## Table of calculated gap between filled and empty levels and defect formation energy for oxygen interstitials in crystals that contain arsenic

For 12 oxygen interstitials in crystals that contain arsenic, the gap between filled and empty levels and defect formation energy were calculated with PBEsol using VASP 6.6.1. The results are collected in the following table.

```
crystal	crystal structure	defect	gap between filled and empty levels (eV)	defect formation energy (eV)
Al2AsPO8	I-4	O interstitial, cell of 25 atoms	3.250	1.735
RuAs2	Pnnm	O interstitial, cell of 25 atoms	0.298	0.439
Ga2InAs2N	P3m1	O interstitial, cell of 25 atoms	0.000	-0.748
InAs	wurtzite	O interstitial, cell of 37 atoms	0.000	-0.882
GaAs	wurtzite	O interstitial, cell of 37 atoms	0.489	-0.991
In3AsPN	Imm2	O interstitial, cell of 31 atoms	0.000	-1.174
B6As	R-3m	O interstitial, cell of 57 atoms	2.382	-1.455
AlGa2As3	Imm2	O interstitial, cell of 31 atoms	0.953	-1.657
Al4Sb3As	P-43m	O interstitial, cell of 33 atoms	0.802	-1.943
Al2AsP	P-4m2	O interstitial, cell of 33 atoms	1.309	-2.022
AlGaAsP	Pmm2	O interstitial, cell of 33 atoms	1.232	-2.087
Al2SbAs	R3m	O interstitial, cell of 29 atoms	0.000	-2.131
```

For the crystals listed, the defect formation energy gives no reliable indication of the gap between filled and empty levels. No crystal in the table exceeds the defect formation energy of the O interstitial in Al2AsPO8, which is 1.735 eV, and none falls below that of the O interstitial in Al2SbAs, which is -2.131 eV.